Table of minimum direct gaps for a set of crystals of space group P3m1

This report covers 10 crystals of space group P3m1. Their minimum direct gaps were obtained from WC calculations carried out in GPAW and are given in the following table. Before the present calculations, PBE had been used to relax the crystal structures. It should be stated that the mean atomic mass follows from the formula alone and is not a calculated quantity.

```
crystal,mean atomic mass (u),minimum direct gap (eV)
CdPbS2,95.93,1.78
Mg3Cd3Te5Se,93.93,1.05
HfSiC2,57.65,1.17
Y5GaN6,49.86,0.83
HfTiSn2O8,49.31,3.74
SiSnC2,42.70,1.55
YScGaN3,40.93,1.76
Ga2InB3N6,30.89,0.52
MgZnO2,30.42,1.63
ZnBeO2,26.60,2.03
```

The values of minimum direct gap are bounded by those of HfTiSn2O8 and Ga2InB3N6, at 3.74 eV and 0.52 eV respectively. The values of mean atomic mass and minimum direct gap do not appear to be related in any systematic way here.

For Y5GaN6 and HfTiSn2O8, the mean atomic masses agree closely, at 49.86 u and 49.31 u, whereas the minimum direct gaps, 0.83 eV and 3.74 eV, are clearly distinct. A distinction can be drawn between the 3 crystals that contain oxygen, with a mean minimum direct gap of 2.47 eV, and the rest, with 1.24 eV.